Crystals that contain antimony: formation energies

The table below lists the formation energies of 7 crystals that contain antimony, as calculated with PBE in Quantum ESPRESSO. The mean atomic mass is given for reference. It is determined by the formula rather than by the calculations.

```
crystal,formation energy (eV/atom),mean atomic mass (u)
In4BSb4As (R3m),0.12,103.2
Al4Ga2Sb4AsP (P3m1),-0.24,70.0
TaSbSe5 (P2/m),-0.22,99.7
Al2SbAs2P (Cm),-0.17,59.4
K3SbTe4 (R3c),-0.66,93.7
Al3InSb3As (R3m),-0.19,79.5
NaSb (P2_1/c),-0.33,72.4
```

For these crystals, knowing the mean atomic mass tells us little about the formation energy. The formation energy ranges from -0.66 eV/atom for K3SbTe4 to 0.12 eV/atom for In4BSb4As. The 4 crystals that contain arsenic have a mean formation energy of -0.12 eV/atom, the others one of -0.40 eV/atom.